### Change in volume per atom and distance to the site's neighbours, gold-doped crystals that contain silver

Listed below are 8 gold-doped crystals that contain silver. Their change in volume per atom and distance to the site's neighbours were calculated in LAMMPS with EAM.

| crystal | crystal structure | defect | change in volume (%) | mean distance to neighbours (Å) |
|---|---|---|---|---|
| Al6Ag | R-3 | Au-doped, cell of 28 atoms | 0.17 | 2.8604 |
| Al3Ag | C2/m | Au-doped, cell of 36 atoms | 0.10 | 2.8613 |
| Al2CuAg | P4mm | Au-doped, cell of 32 atoms | −0.02 | 2.8071 |
| AlAg | P2/m | Au-doped, cell of 32 atoms | −0.02 | 2.8630 |
| Mg2AgPd | Cmmm | Au-doped, +1.2% biaxial strain in the (110) plane, cell of 32 atoms | −0.09 | 3.0783 |
| Ag | hcp | Au-doped, cell of 36 atoms | −0.14 | 2.8826 |
| Al4Ag3 | I4/mmm | Au-doped, cell of 35 atoms | −0.17 | 2.8725 |
| MgAg | P4/mmm | Au-doped, +1.5% biaxial strain in the (001) plane, cell of 32 atoms | −0.21 | 3.1295 |

On the whole, the larger the distance to the site's neighbours, the smaller the change in volume per atom. Au-doped Mg2AgPd and Au-doped Al4Ag3 go against this. Au-doped Mg2AgPd has the larger distance to the site's neighbours (3.0783 Å against 2.8725 Å) but a larger change in volume per atom (−0.09 % against −0.17 %). 5 crystals contain aluminium. Their mean distance to the site's neighbours is 2.8529 Å, that of the others 3.0301 Å.